We calculated the work function and density of states near the Fermi level of 9 films with (111) faces using r2SCAN+rVV10 as implemented in VASP, and the results are collected in the following table. All calculations were carried out on structures that had been relaxed beforehand using r2SCAN.

```
crystal     crystal structure    film  work function (eV)  DOS within 0.2 eV of the Fermi level (states/eV per atom)
Pd(111)                   fcc  17.9 Å                5.33                                                      2.175
HgPt3(111)         Cu3Au type  11.6 Å                5.29                                                      0.959
TiNi3(111)         Cu3Au type   8.2 Å                5.05                                                      0.925
Ru2P(111)        antifluorite  15.8 Å                4.80                                                      1.167
TiAl3(111)         Cu3Au type   6.8 Å                4.64                                                      0.516
Ni2Si(111)       antifluorite  15.2 Å                4.57                                                      0.594
Cr(111)                   bcc   8.9 Å                4.28                                                      0.842
YGa3(111)          Cu3Au type  14.6 Å                4.11                                                      0.331
AcH2(111)            fluorite  16.9 Å                2.32                                                      0.229
```

A higher density of states near the Fermi level is mostly found in crystals whose work function is also larger. For TiAl3(111) and Cr(111) the tendency does not hold. With 4.64 eV, the work function of TiAl3(111) is larger than the 4.28 eV of Cr(111), yet its density of states near the Fermi level, 0.516 states/eV per atom, is lower than 0.842 states/eV per atom.